### Band gaps of crystals of space group P-43m

The following table summarizes the band gaps of 9 crystals of space group P-43m, as calculated with CP2K at the PBEsol level. All calculations were performed on geometries previously relaxed with PBE. No calculation is involved in the mean atomic mass, which is fixed by the formula of each compound.

\begin{tabular}{lrr}
\hline
crystal & mean atomic mass (u) & band gap (eV) \\
\hline
Zr3HfS8 & 59 & 0.849 \\
SiGe4Sn3 & 84 & 0.000 \\
Al3BP4 & 27 & 0.959 \\
Ge7C & 65 & 0.000 \\
B4SbP3 & 32 & 0.814 \\
GeC7 & 20 & 2.590 \\
B4SbN3 & 26 & 0.000 \\
B4SbAs3 & 49 & 0.898 \\
AlB3P4 & 23 & 0.951 \\
\hline
\end{tabular}

Crystals with a larger band gap tend to have a lower mean atomic mass. A deviation is observed for Zr3HfS8 compared with B4SbN3. Its band gap is larger (0.849 eV against 0.000 eV), but its mean atomic mass (59 u) is higher than that of B4SbN3 (26 u).